Crystals that contain nickel compared by mean nearest-neighbour distance and transverse speed of sound

The table lists the mean nearest-neighbour distance and transverse speed of sound of 9 crystals that contain nickel, calculated with WC in SIESTA.

| crystal | mean nearest-neighbour distance (Å) | transverse speed of sound (km/s) |
|---|---|---|
| NiO (P4_2/mmc) | 1.863 | 2.61 |
| NiO (R-3m) | 2.067 | 3.27 |
| NiO (rock salt) | 2.070 | 2.87 |
| Ni3Ru (Cu3Au type) | 2.511 | 3.16 |
| Ni3Pd (Cu3Au type) | 2.539 | 3.06 |
| Al2NiAg (R-3m) | 2.557 | 2.75 |
| CoNiAu2Sn4 (C2/m) | 2.604 | 2.01 |
| MgNi2Te3 (P6_322) | 2.715 | 1.96 |
| NiAu3 (Cu3Au type) | 2.801 | 1.37 |

The lowest transverse speed of sound belongs to NiAu3 (1.37 km/s), the highest transverse speed of sound to NiO (R-3m) (3.27 km/s). In most cases, a crystal with a higher transverse speed of sound shows a smaller mean nearest-neighbour distance. The tendency does not hold for Ni3Ru and NiO (P4_2/mmc). Although Ni3Ru has a higher transverse speed of sound (3.16 km/s against 2.61 km/s), its mean nearest-neighbour distance is larger than that of NiO (P4_2/mmc) (2.511 Å against 1.863 Å).